## Table of longitudinal speed of sound, transverse speed of sound, elastic constant C11 and Poisson's ratio: crystals of two elements

Here we compare 15 crystals of two elements by their longitudinal speed of sound, transverse speed of sound, elastic constant C11 and Poisson's ratio. The values are not measured but calculated, with PBEsol in the unnamed plane-wave code.

| crystal | structure | longitudinal speed of sound (km/s) | transverse speed of sound (km/s) | C11 (GPa) | Poisson's ratio |
|---|---|---|---|---|---|
| BaAl2 | cubic Laves | 4.617 | 2.8 | 90.4 | 0.209 |
| CuS | zinc blende | 5.056 | 1.9 | 110.1 | 0.421 |
| La2Ag17 | R-3m | 3.769 | 1.7 | 143.3 | 0.371 |
| SnS | rock salt | 4.474 | 2.5 | 154.4 | 0.281 |
| Al3Ag | I4/mmm | 5.140 | 2.3 | 155.7 | 0.371 |
| La2O3 | P-4m2 | 5.000 | 2.6 | 168.8 | 0.323 |
| TaNb7 | I4/mmm | 4.864 | 1.9 | 230.4 | 0.411 |
| V4Pd5 | I4/mmm | 5.358 | 2.3 | 268.1 | 0.391 |
| Pd3Mo | I4/mmm | 5.683 | 3.0 | 332.7 | 0.312 |
| GaN | rock salt | 7.705 | 4.6 | 359.0 | 0.226 |
| V3Ni | Pm-3n | 7.053 | 3.8 | 406.1 | 0.295 |
| TiRu | CsCl type | 6.682 | 3.7 | 452.4 | 0.287 |
| TaW2 | I4/mmm | 4.930 | 2.6 | 479.6 | 0.303 |
| MoB | I4_1/amd | 8.437 | 5.0 | 584.8 | 0.228 |
| WB3 | R-3m | 7.978 | 5.0 | 651.7 | 0.177 |

Looking down the column for longitudinal speed of sound, we find the highest value for MoB (8.437 km/s) and the lowest for La2Ag17 (3.769 km/s). By and large, longitudinal speed of sound and transverse speed of sound rise together in this table, with a higher longitudinal speed of sound usually meaning a higher transverse speed of sound. The tendency has exceptions. One is Al3Ag, which has a higher longitudinal speed of sound than BaAl2 (5.140 km/s against 4.617 km/s) but a transverse speed of sound of 2.3 km/s, lower than the 2.8 km/s of BaAl2.